Crystals that contain cobalt and their volume per atom and net spin moment per atom

For this table we took 16 crystals that contain cobalt and ran PBEsol calculations in SIESTA 5.4.2 to get their volume per atom and net spin moment per atom. The mean atomic mass in the table was not a calculated result. It followed directly from the formula.

<table>
<tr><th>crystal</th><th>structure</th><th>volume per atom (Å³)</th><th>mean atomic mass (u)</th><th>net moment per atom (μB)</th></tr>
<tr><td>Zn2CoAu</td><td>P4/mmm</td><td>13.07</td><td>97</td><td>0.1</td></tr>
<tr><td>CoPdPtRu</td><td>Pmmm</td><td>13.43</td><td>115</td><td>0.6</td></tr>
<tr><td>Co2Pd</td><td>CdI2 type</td><td>12.01</td><td>75</td><td>1.2</td></tr>
<tr><td>Co2NiCu</td><td>Pmm2</td><td>10.65</td><td>60</td><td>1.0</td></tr>
<tr><td>CoCuAu</td><td>P3m1</td><td>13.39</td><td>106</td><td>0.0</td></tr>
<tr><td>CoAg</td><td>P4mm</td><td>13.62</td><td>83</td><td>0.8</td></tr>
<tr><td>CoNiSi</td><td>half-Heusler</td><td>12.42</td><td>49</td><td>0.4</td></tr>
<tr><td>GaCo4Ge3</td><td>R3</td><td>12.06</td><td>65</td><td>0.1</td></tr>
<tr><td>FeCo2Pd</td><td>I4/mmm</td><td>11.80</td><td>70</td><td>1.6</td></tr>
<tr><td>Mn5Co4Pt</td><td>P4/mmm</td><td>11.83</td><td>71</td><td>2.1</td></tr>
<tr><td>Al2CoAg</td><td>P4/mmm</td><td>13.71</td><td>55</td><td>0.1</td></tr>
<tr><td>Co3Cu</td><td>P-6m2</td><td>10.61</td><td>60</td><td>1.2</td></tr>
<tr><td>Co3Ni2</td><td>C2/m</td><td>10.37</td><td>59</td><td>1.2</td></tr>
<tr><td>CoNi3</td><td>Cu3Au type</td><td>10.43</td><td>59</td><td>0.9</td></tr>
<tr><td>ZrCoF6</td><td>Fm-3m</td><td>16.13</td><td>33</td><td>0.4</td></tr>
<tr><td>FeCo2Pd</td><td>P2/m</td><td>11.86</td><td>70</td><td>1.6</td></tr>
</table>

On the whole, net spin moment per atom and volume per atom pulled in opposite directions here. Where the net spin moment per atom was larger, the volume per atom was mostly smaller. An exception we marked was CoAg. Its net spin moment per atom of 0.8 μB was larger than the 0.1 μB of GaCo4Ge3, but its volume per atom of 13.62 Å³ came out larger than the 12.06 Å³ of GaCo4Ge3. Mn5Co4Pt stood out with the largest net spin moment per atom of the set, 2.1 μB, and CoCuAu with the smallest net spin moment per atom, 0.0 μB.